Overview of band gap, effective electron mass, density and mean nearest-neighbour distance for crystals that contain zinc

This page gives calculated band gap, effective electron mass, density and mean nearest-neighbour distance for 9 crystals that contain zinc. The calculations were done in Quantum ESPRESSO 7.5 at the PBEsol level.

```
crystal     structure  band gap (eV)  electron mass (mₑ)  density (g/cm³)  mean nearest-neighbour distance (Å)
Zn3Te2S          P3m1            0.4                0.11              5.4                                2.471
Sc2ZnSnN4          Pm            0.8                0.18              5.0                                2.049
ZnIn2Se4         Aem2            0.8                0.09              5.5                                2.516
Zn5TeSe2S2      I-4m2            1.1                0.11              5.1                                2.408
ZnCd2S3          P3m1            1.1                0.13              4.7                                2.421
Zn6BeHgS8        P3m1            1.2                0.21              4.6                                2.287
Zn4AlInO7    P6_3/mmc            1.3                0.22              5.7                                1.953
Zn6SeS5          P3m1            1.6                0.16              4.4                                2.324
YZnSiN3            Cc            2.2                0.63              5.1                                1.860
```

In terms of mean nearest-neighbour distance, YZnSiN3 sits at the low end with 1.860 Å and ZnIn2Se4 at the high end with 2.516 Å. On the whole, the effective electron mass and the mean nearest-neighbour distance move in opposite directions: a larger effective electron mass tends to come with a smaller mean nearest-neighbour distance. The trend breaks for ZnCd2S3 and Zn5TeSe2S2. ZnCd2S3 has an effective electron mass of 0.13 mₑ and Zn5TeSe2S2 one of 0.11 mₑ, yet the mean nearest-neighbour distance is 2.421 Å for ZnCd2S3 and 2.408 Å for Zn5TeSe2S2, so larger for ZnCd2S3.